We calculated net spin moment per atom, density of states near the Fermi level, degree of spin polarisation near the Fermi level and Fermi velocity for 10 crystals of two elements. The method was vdW-DF-C09 and the program was SIESTA. The results are collected in the table below. Before these calculations, each structure had been relaxed with PBE.

| crystal | structure | net moment per atom (μB) | DOS within 0.2 eV of the Fermi level (states/eV per atom) | degree of spin polarisation (%) | mean Fermi velocity (×10⁵ m/s) |
|---|---|---|---|---|---|
| FeNi | C2/m | 1.63 | 0.878 | 61.7 | 3.02 |
| Co2Ru | CdI2 type | 0.91 | 1.526 | 23.6 | 3.13 |
| NiPt | R-3m | 0.51 | 1.575 | 66.9 | 3.16 |
| FeNi | WC type | 1.59 | 0.878 | 53.6 | 3.35 |
| CoRh | R-3m | 1.08 | 1.597 | 21.9 | 3.40 |
| FeNi | R-3m | 1.61 | 0.913 | 59.9 | 3.41 |
| CoPt | R-3m | 1.08 | 1.126 | 66.7 | 3.71 |
| FeNi | P4/mmm | 1.64 | 0.637 | 44.5 | 4.63 |
| FePt | P4/mmm | 1.64 | 0.675 | 42.2 | 4.99 |
| FeMo2 | Fmmm | 0.69 | 0.696 | 3.5 | 5.24 |

For most crystals here, the net spin moment per atom and the density of states near the Fermi level change in opposite directions. A larger net spin moment per atom usually comes with a lower density of states near the Fermi level. FeNi (R-3m) and FeMo2 go against this tendency. FeNi (R-3m) has the larger net spin moment per atom of the two (1.61 μB and 0.69 μB), but its density of states near the Fermi level of 0.913 states/eV per atom is higher than that of FeMo2, which is 0.696 states/eV per atom.